The following table reports calculated ionisation energy, band gap and surface energy for 6 films with (110) faces. The calculations were made with vdW-DF-C09, and SIESTA 5.4.2 was used throughout.

| crystal | crystal structure | film | ionisation energy (eV) | band gap (eV) | surface energy (J/m²) |
|---|---|---|---|---|---|
| MgZnO2(110) | P4/mmm | 4.3 Å | 4.64 | 1.456 | 1.234 |
| GaAs(110) | zinc blende | 16.1 Å | 4.87 | 0.815 | 0.814 |
| InSb(110) | zinc blende | 13.8 Å | 4.45 | 0.488 | 0.538 |
| GaAgSe2(110) | I-42d | 6.3 Å | 5.79 | 1.512 | 0.464 |
| KH(110) | rock salt | 11.9 Å | 3.10 | 2.693 | 0.444 |
| CdTe(110) | zinc blende | 4.7 Å | 5.30 | 2.142 | 0.376 |

Crystals with a larger band gap tend, on the whole, to have a lower surface energy. An exception is found in MgZnO2(110) and InSb(110). The band gap of MgZnO2(110) is larger (1.456 eV against 0.488 eV), but its surface energy, at 1.234 J/m², is higher than that of InSb(110), at 0.538 J/m². The band gap ranges from 0.488 eV for InSb(110) to 2.693 eV for KH(110).